We report the defect formation energy and maximum gap near the Fermi level of 8 selenium vacancies in crystals that contain selenium. Each value was calculated with PBE+D3(BJ), as implemented in GPAW 26.7.0.

| crystal | crystal structure | defect | defect formation energy (eV) | max. gap near the Fermi level (eV) |
|---|---|---|---|---|
| GaIn3Se4 | P3m1 | Se vacancy (site 3 of 4), cell of 31 atoms | 2.2 | 0.405 |
| W2Mo2TeSe7 | P3m1 | Se vacancy (site 5 of 7), cell of 35 atoms | 3.3 | 0.683 |
| W3MoSe8 | P-6m2 | Se vacancy (site 3 of 4), cell of 35 atoms | 3.2 | 0.656 |
| WMoSe2S2 | P-6m2 | Se vacancy, cell of 23 atoms | 2.9 | 0.340 |
| W4Se7S | P3m1 | Se vacancy (site 6 of 7), cell of 35 atoms | 3.2 | 0.306 |
| ScSb3Te2Se4 | R3m | Se vacancy (next to 3 Sb and 3 Sc), cell of 29 atoms | 2.6 | 0.272 |
| ZrSe2 | CdI2 type | Se vacancy, cell of 23 atoms | 0.9 | 0.668 |
| Ga4Se3S | Imm2 | Se vacancy (site 1 of 3), cell of 31 atoms | 2.9 | 0.319 |

The Se vacancy in W2Mo2TeSe7 has the largest maximum gap near the Fermi level in the table, and the Se vacancy in ScSb3Te2Se4 has the smallest maximum gap near the Fermi level. In this table, the defect formation energy and the maximum gap near the Fermi level vary largely independently of each other.

The defects are neutral, and their energies refer to atoms exchanged with the pure elements.